Effective hole mass, effective electron mass and minimum direct gap of crystals that contain tin

For 11 crystals that contain tin we calculated the effective hole mass, effective electron mass and minimum direct gap with LDA, using VASP. The results are collected in the table below. Before these calculations, all structures had been relaxed with PBE.

| crystal | hole mass (mₑ) | electron mass (mₑ) | minimum direct gap (eV) |
|---|---|---|---|
| ZrHfSn2O8 (Cmm2) | 1.746 | 0.43 | 2.36 |
| ZrHfSn2O8 (Pmmm) | 1.713 | 0.30 | 1.66 |
| TiSnPb2O6 (Pmm2) | 0.597 | 0.64 | 1.80 |
| SnSiO4 (P6_3) | 2.985 | 0.57 | 2.89 |
| K2SrSnCl6 (P4/mmm) | 0.206 | 0.28 | 1.58 |
| SnSiO4 (C222_1) | 3.863 | 0.55 | 2.81 |
| K2SnPbCl6 (P4/mmm) | 0.131 | 0.22 | 1.20 |
| SnC (P6_3mc) | 0.187 | 0.07 | 0.71 |
| TiSnPb2O6 (R3m) | 0.868 | 0.91 | 2.54 |
| CaZr2SnO6 (Pmm2) | 1.396 | 0.65 | 3.01 |
| Mg2SiSnN4 (I-4) | 1.072 | 0.26 | 2.31 |

In most rows, a larger minimum direct gap is paired with a larger effective electron mass. Treat this as a tendency, not a rule. ZrHfSn2O8 (Cmm2) and TiSnPb2O6 (Pmm2) go against this tendency. The minimum direct gap of ZrHfSn2O8 (Cmm2) (2.36 eV) is larger than that of TiSnPb2O6 (Pmm2) (1.80 eV), yet its effective electron mass (0.43 mₑ) is smaller than the effective electron mass of TiSnPb2O6 (Pmm2) (0.64 mₑ). Splitting the table by whether the crystals contain oxygen gives a mean effective electron mass of 0.58 mₑ for those 7 crystals and 0.21 mₑ for the rest. The largest effective electron mass in the table belongs to TiSnPb2O6 (R3m), and the smallest effective electron mass belongs to SnC.